Here are 9 crystals of four elements with their density and volume per atom. The values were calculated with PET-MAD-S 1.6+D3(BJ), using UPET. The mean atomic mass column did not need any calculation, since it comes straight from the chemical formula.

| crystal | structure | mean atomic mass (u) | density (g/cm³) | volume per atom (Å³) |
|---|---|---|---|---|
| LuYAl2O6 | R32 | 41 | 7.0 | 9.9 |
| SrCaTi2O6 | I-42m | 32 | 4.6 | 11.4 |
| ZnGaTlO4 | R3m | 58 | 7.9 | 12.1 |
| HfTiPb2O6 | Pmm2 | 74 | 9.1 | 13.4 |
| Zn4TeSeS2 | Cm | 67 | 5.0 | 22.0 |
| Zn4TeSeS2 | P3m1 | 67 | 5.0 | 22.1 |
| Zn2Cd4Te3S3 | C2 | 88 | 5.4 | 27.3 |
| CuBiSbCl | P3m1 | 107 | 6.1 | 29.2 |
| CdHgTeS | P3m1 | 118 | 6.6 | 29.9 |

The volume per atom ranges from 9.9 Å³ for LuYAl2O6 up to 29.9 Å³ for CdHgTeS. As a rough guide, the crystals whose volume per atom is larger are mostly also the ones whose mean atomic mass is higher. The tendency does not hold for Zn4TeSeS2 (P3m1) and HfTiPb2O6. Although Zn4TeSeS2 (P3m1) has a larger volume per atom (22.1 Å³ against 13.4 Å³), its mean atomic mass (67 u) is lower than that of HfTiPb2O6 (74 u). If you separate out the 4 crystals that contain oxygen, their mean volume per atom is 11.7 Å³, compared with 26.1 Å³ for the rest. Keep in mind that calculations like these don't tell us whether all of these crystals can actually be made. Some of them exist only on paper.